**Density of states near the Fermi level and Fermi velocity in a set of crystals of two elements**

This entry holds the density of states near the Fermi level and Fermi velocity of 15 crystals of two elements, as calculated with LDA in Elk. Structural relaxation was done beforehand with rev-vdW-DF2. The mean atomic mass is not a calculated result. It follows directly from the formula.

```
crystal  structure  mean atomic mass (u)  DOS within 0.2 eV of the Fermi level (states/eV per atom)  mean Fermi velocity (×10⁵ m/s)
SnTe     NiAs type                 123.2                                                        0.2                           6.044
MoTe2    CdI2 type                 117.0                                                        0.4                           3.284
FeBr2    CdI2 type                  71.9                                                        1.0                           1.071
NiSe     NiAs type                  68.8                                                        0.7                           4.036
FeCl2    CdI2 type                  42.2                                                        0.8                           1.350
CoI2     CdI2 type                 104.2                                                        0.9                           2.304
VS2      CdI2 type                  38.4                                                        0.7                           3.240
Ba2N          R-3m                  96.2                                                        0.7                           2.761
MoS2     CdI2 type                  53.4                                                        0.4                           3.832
WP2         I4/mmm                  81.9                                                        0.6                           6.638
NiSe        P4/nmm                  68.8                                                        1.1                           3.021
CdTe     rock salt                 120.0                                                        0.5                           5.746
WGe2        I4/mmm                 109.7                                                        0.3                           4.649
WC             R3m                  97.9                                                        0.4                           4.459
FeCl2         R-3m                  42.2                                                        0.8                           1.357
```

- WP2 has the highest Fermi velocity here, at 6.638 ×10⁵ m/s, and FeBr2 the lowest, at 1.071 ×10⁵ m/s.
- In most pairs of crystals, the one with the higher Fermi velocity has the lower density of states near the Fermi level.
- NiSe (P4/nmm) and FeCl2 (CdI2 type) go against this tendency. NiSe (P4/nmm) has the higher Fermi velocity (3.021 ×10⁵ m/s against 1.350 ×10⁵ m/s), yet its density of states near the Fermi level is higher (1.1 states/eV per atom against 0.8 states/eV per atom).
- For the 3 entries that contain iron, the mean Fermi velocity is 1.259 ×10⁵ m/s. The remaining entries give 4.168 ×10⁵ m/s.